## Calculated change in volume per atom and distance to the site's neighbours of cadmium-doped crystals

The table below lists the change in volume per atom and distance to the site's neighbours I have calculated so far for 11 cadmium-doped crystals, using PBE+D3(BJ) in the unnamed code.

<table>
<tr><th>crystal</th><th>crystal structure</th><th>defect</th><th>change in volume (%)</th><th>mean distance to neighbours (Å)</th></tr>
<tr><td>Sr3Fe2Br2O5</td><td>I4/mmm</td><td>Cd-doped, cell of 24 atoms</td><td>3.969</td><td>2.176</td></tr>
<tr><td>GaIn3Se4</td><td>Cm</td><td>Cd-doped, +1% biaxial strain in the (10-10) plane, cell of 32 atoms</td><td>0.980</td><td>2.681</td></tr>
<tr><td>Ga2GeSe</td><td>R3m</td><td>Cd-doped, cell of 64 atoms</td><td>0.690</td><td>2.593</td></tr>
<tr><td>Al3Ga5Se8</td><td>P3m1</td><td>Cd-doped, cell of 64 atoms</td><td>0.047</td><td>2.605</td></tr>
<tr><td>InSe</td><td>R3m</td><td>Cd-doped, cell of 28 atoms</td><td>-0.606</td><td>2.691</td></tr>
<tr><td>InTe</td><td>P6_3/mmc</td><td>Cd-doped, cell of 32 atoms</td><td>-0.772</td><td>2.808</td></tr>
<tr><td>GaInS2</td><td>R3m</td><td>Cd-doped, cell of 28 atoms</td><td>-0.990</td><td>2.542</td></tr>
<tr><td>GaIn3S4</td><td>P3m1</td><td>Cd-doped, cell of 32 atoms</td><td>-1.030</td><td>2.581</td></tr>
<tr><td>Ga3InSe4</td><td>P3m1</td><td>Cd-doped, cell of 32 atoms</td><td>-1.153</td><td>2.615</td></tr>
<tr><td>Ga3InS4</td><td>P3m1</td><td>Cd-doped, cell of 32 atoms</td><td>-1.210</td><td>2.521</td></tr>
<tr><td>Ga3InSe3S</td><td>P3m1</td><td>Cd-doped, +2% biaxial strain in the (0001) plane, cell of 32 atoms</td><td>-1.629</td><td>2.608</td></tr>
</table>

I see no clear relation between change in volume per atom and distance to the site's neighbours in this table. I split the table: the mean change in volume per atom is -0.801 % for the 8 crystals that contain indium and 1.569 % for the remaining ones. Cd-doped Sr3Fe2Br2O5 comes out with the largest change in volume per atom in the table, 3.969 %, while the smallest change in volume per atom, -1.629 %, belongs to Cd-doped Ga3InSe3S.